This entry collects density and Fermi velocity of 7 crystals that contain lead, each obtained with PBEsol in GPAW 26.7.0.

```
crystal   structure  density (g/cm³)  mean Fermi velocity (×10⁵ m/s)
CuPbO2       P4/mmm             9.33                           4.525
GeSnPbC         R3m             7.30                           4.854
CuPbS2       P4/mmm             7.04                           5.299
PtPb      NiAs type            15.32                           8.188
NaInPtPb      F-43m            11.07                           8.687
Li2CdPb     Heusler             7.25                          10.552
MgPb           Pmma             7.66                          11.447
```

- Among these crystals, the highest density belongs to PtPb and the lowest density to CuPbS2.
- No clear link between density and Fermi velocity appears among these crystals.
- Similar densities (7.30 g/cm³ for GeSnPbC, 7.25 g/cm³ for Li2CdPb) come here with clearly different Fermi velocities, 4.854 ×10⁵ m/s and 10.552 ×10⁵ m/s.